### Volume per atom and formation energy of crystals with the Heusler structure that contain copper

This table summarises the volume per atom and formation energy of 10 crystals with the Heusler structure that contain copper. The values are not measured but were calculated with MACE-MPA-0 in MACE 0.3.16.

```
crystal  volume per atom (Å³)  formation energy (eV/atom)
MnAlCu2                 13.12                       -0.14
ZnNi2Cu                 11.77                       -0.10
ZnCuPt2                 14.12                       -0.36
Al2NiCu                 12.45                       -0.43
Li2CuSb                 16.00                       -0.30
ZrAlCu2                 15.21                       -0.37
CuSnSb2                 23.85                        0.32
Ni2CuSn                 13.33                       -0.14
ZrCu2Au                 15.81                       -0.27
AlNiCu2                 12.08                       -0.23
```

Within this set of crystals, the formation energy does not appear to depend on the volume per atom in any systematic way.